For 10 films that contain arsenic, the table gives the minimum direct gap, electron affinity and ionisation energy calculated with PBE in SIESTA.

| crystal | crystal structure | film | minimum direct gap (eV) | electron affinity (eV) | ionisation energy (eV) |
|---|---|---|---|---|---|
| GaIn4As5(100) | Imm2 | 4.3 Å | 1.7 | 3.5 | 5.095 |
| Ga2SbAs(11-20) | P3m1 | 4.2 Å | 1.6 | 3.6 | 5.153 |
| Ga5InAs3P3(10-10) | P31m | 6.0 Å | 1.4 | 4.4 | 5.365 |
| Ga5SbAs4(010) | Cm | 8.3 Å | 1.2 | 3.6 | 4.804 |
| Al4Sb2AsP(11-20) | R3m | 10.5 Å | 0.9 | 4.3 | 4.840 |
| GaIn3As4(11-20) | R3m | 10.8 Å | 0.7 | 4.1 | 4.827 |
| Ga5In10Sb4As11(11-20) | – | 11 Å, Sb at the surface | 0.7 | 3.9 | 4.589 |
| Ca2As(100) | I4/mmm | 4.6 Å | 0.6 | 0.8 | 1.208 |
| In5Sb4As(100) | I-4m2 | 7.0 Å | 0.5 | 4.1 | 4.497 |
| Rb6AsP(11-20) | P-6m2 | 6.1 Å | 0.3 | 0.6 | 0.881 |

The table shows a tendency for a larger minimum direct gap to go along with a higher ionisation energy. GaIn4As5(100) and Ga5InAs3P3(10-10) go against this tendency. The minimum direct gap of GaIn4As5(100) is larger (1.7 eV against 1.4 eV), but its ionisation energy is lower (5.095 eV against 5.365 eV). The largest minimum direct gap in the table belongs to GaIn4As5(100) (1.7 eV), the smallest to Rb6AsP(11-20) (0.3 eV).